Crystals that contain bismuth and their calculated mean nearest-neighbour distance and density

The table summarizes the mean nearest-neighbour distance and density computed for 9 crystals that contain bismuth, using the HSE06 method as implemented in VASP.

```
crystal      structure  mean nearest-neighbour distance (Å)  density (g/cm³)
Ba2Ca2BiPS        I4mm                                2.969            4.410
Ba2Ca2BiAsS       I4mm                                2.989            4.634
Ba2Ca2BiSbS       I4mm                                3.025            4.738
Ca2Pb2BiSbS       I4mm                                2.854            6.290
GaBiSO6           P312                                1.777            6.710
SrBi2O6          P-31m                                2.152            6.939
CuBiO2            R-3m                                1.964            7.353
AlBiO3              Cm                                1.903            7.899
RuPb2BiO6        Fm-3m                                2.169            9.279
```

The densities range from 4.410 g/cm³ for Ba2Ca2BiPS to 9.279 g/cm³ for RuPb2BiO6. A broad inverse correlation between mean nearest-neighbour distance and density is observed, with a larger mean nearest-neighbour distance mostly going together with a lower density.

One counterexample is found in RuPb2BiO6, whose mean nearest-neighbour distance is larger than that of GaBiSO6 (2.169 Å against 1.777 Å) while its density is higher (9.279 g/cm³ against 6.710 g/cm³). A steady rise in density is observed along the series Ba2Ca2BiPS 4.410 g/cm³, Ba2Ca2BiAsS 4.634 g/cm³, Ba2Ca2BiSbS 4.738 g/cm³, in which one element is exchanged for successively heavier members of the same group.